# Computed Young's modulus and bulk modulus across crystals that contain fluorine

The table lists the Young's modulus and bulk modulus of 8 crystals that contain fluorine, calculated with PET-MAD-S 1.6 in UPET.

```
crystal	Young's modulus (GPa)	bulk modulus (GPa)
CsKPdF6 (F-43m)	16	19.9
YF3 (ReO3 type)	78	80.6
Ga4P3F3 (C2)	73	55.8
Na4HF3 (Pm-3m)	76	42.3
Ba4H3Cl4F (I-42m)	50	37.1
Rb2AgPdF6 (I4/mmm)	54	62.1
Cs2CuBiF6 (P4/mmm)	52	36.2
Sn3PbF8 (Pm-3m)	60	78.7
```

Values of Young's modulus range from 16 GPa for CsKPdF6 to 78 GPa for YF3. As a tendency, a higher Young's modulus goes with a higher bulk modulus. Compare Na4HF3 with Rb2AgPdF6: the Young's modulus is 76 GPa against 54 GPa, so higher for Na4HF3, while the bulk modulus of Na4HF3 is lower, 42.3 GPa against 62.1 GPa.

Such calculations cannot confirm that all of these crystals can be made. Some have so far existed only on paper.